Work function and density of states near the Fermi level of films that contain aluminium

Here are 8 films that contain aluminium. Their work function and density of states near the Fermi level were calculated with PBE+D3(BJ) in VASP. The crystal structures used here were relaxed with PBE first.

```
crystal       crystal structure    film  work function (eV)  DOS within 0.2 eV of the Fermi level (states/eV per atom)
AlCu(001)                  Pmmn  15.5 Å                 4.2                                                      0.358
AlCuH4(100)                Cmmm   8.8 Å                 4.2                                                      0.101
LiAl3(311)           Cu3Au type  12.1 Å                 4.0                                                      0.364
Al2In(10-10)          CdI2 type  15.9 Å                 3.8                                                      0.448
GaAlAs2(110)             P4/mmm  13.4 Å                 4.7                                                      0.598
Li9Al4(100)                 P-1  13.0 Å                 3.7                                                      0.409
NaAlGe(100)              P4/nmm  10.5 Å                 3.5                                                      0.184
Li3Al2(0001)               R-3m  18.8 Å                 4.2                                                      0.387
```

GaAlAs2(110) has the largest work function (4.7 eV), NaAlGe(100) the smallest (3.5 eV). In this set, the work function shows no clear trend with the density of states near the Fermi level.